## Point defects in crystals that contain tellurium and their calculated density of states near the Fermi level and defect formation energy

Calculated density of states near the Fermi level and defect formation energy for 12 point defects in crystals that contain tellurium are given in the table. The calculations used PBE+D3(BJ) as implemented in GPAW.

```
crystal,crystal structure,defect,DOS within 0.4 eV of the Fermi level (states/eV per atom),defect formation energy (eV)
ZrTeSe,P3m1,"Se-on-Zr antisite, cell of 27 atoms",0.231,3.84
HfTe2,CdI2 type,"Hf interstitial, +1.2% biaxial strain in the (0001) plane, cell of 28 atoms",0.356,1.92
Pt3TeSe2S3,Cm,"Se vacancy (site 2 of 2), cell of 26 atoms",0.298,1.80
WMoTe4,P2_1/m,"Te vacancy (site 2 of 4), cell of 23 atoms",0.392,2.60
TaNbTe2S2,P-6m2,"Te-on-Nb antisite, cell of 24 atoms",0.628,4.46
WMo3Te5Se3,Pm,"Se vacancy (next to 2 Mo and 1 W), cell of 23 atoms",0.376,2.56
VTeSe,P-6m2,"Te-on-Se antisite, cell of 24 atoms",0.634,0.56
ZrSnTe4,P2/m,"Te-on-Sn antisite, cell of 24 atoms",0.480,0.54
HfSnTe2Se2,Pm,"Se vacancy (next to 1 Hf and 2 Sn), cell of 23 atoms",0.311,1.49
P4Te3,R-3m,"Te-on-P antisite (3-fold site), cell of 28 atoms",0.318,0.39
TiTeSe,P-3m1,"Se-on-Te antisite, +1% biaxial strain in the (0001) plane, cell of 24 atoms",0.615,-0.48
Sn2TeS3,P3m1,"S vacancy (site 3 of 3), cell of 23 atoms",0.269,1.81
```

The highest defect formation energy in the table belongs to the Te-on-Nb antisite in TaNbTe2S2 (4.46 eV), and the lowest to the Se-on-Te antisite in TiTeSe (−0.48 eV). Within this table, knowing the defect formation energy of a crystal tells one little about its density of states near the Fermi level.